### A table of formation energy, volume per atom, density and minimum direct gap for crystals of 5 elements

We calculated the formation energy, volume per atom, density and minimum direct gap of 12 crystals of 5 elements with PBEsol, using VASP. The table shows the results.

<table>
<tr><th>crystal</th><th>formation energy (eV/atom)</th><th>volume per atom (Å³)</th><th>density (g/cm³)</th><th>minimum direct gap (eV)</th></tr>
<tr><td>Ag2HgSiTe3O (Cm)</td><td>-0.310</td><td>27.384</td><td>6.39</td><td>0.4</td></tr>
<tr><td>Al2GaInSbAs3 (Amm2)</td><td>-0.269</td><td>25.609</td><td>4.74</td><td>0.4</td></tr>
<tr><td>Al12BiSb2As3P6 (P1)</td><td>-0.347</td><td>23.224</td><td>3.54</td><td>0.6</td></tr>
<tr><td>CdAg2SiSe2S2 (C2)</td><td>-0.384</td><td>23.142</td><td>5.19</td><td>0.7</td></tr>
<tr><td>AlGa2InAs2P2 (Pm)</td><td>-0.323</td><td>22.722</td><td>4.50</td><td>0.9</td></tr>
<tr><td>SnH5CN2Cl3 (Amm2)</td><td>-0.599</td><td>15.736</td><td>2.38</td><td>1.5</td></tr>
<tr><td>Li16TaNbP8O (R3)</td><td>-0.819</td><td>15.688</td><td>2.54</td><td>1.9</td></tr>
<tr><td>BaSr2TiMoO8 (R3m)</td><td>-2.856</td><td>15.426</td><td>4.84</td><td>2.9</td></tr>
<tr><td>KCaHfNbO6 (F-43m)</td><td>-3.015</td><td>13.043</td><td>5.69</td><td>2.5</td></tr>
<tr><td>Ba2SrCaTi4O12 (I4/mmm)</td><td>-3.225</td><td>12.123</td><td>5.38</td><td>1.8</td></tr>
<tr><td>HfTiSiSnO8 (I-4m2)</td><td>-2.672</td><td>11.301</td><td>6.14</td><td>2.8</td></tr>
<tr><td>ZrHfSi2Ge4O16 (C2/m)</td><td>-2.404</td><td>9.787</td><td>6.17</td><td>1.7</td></tr>
</table>

For the 3 crystals that contain titanium, the mean minimum direct gap comes to 2.5 eV. The remaining crystals have a mean of 1.2 eV. Crystals with a larger minimum direct gap mostly have a lower formation energy. Compared with Ba2SrCaTi4O12, HfTiSiSnO8 has a larger minimum direct gap (2.8 eV against 1.8 eV) but a higher formation energy (-2.672 eV/atom against -3.225 eV/atom), which runs against the trend.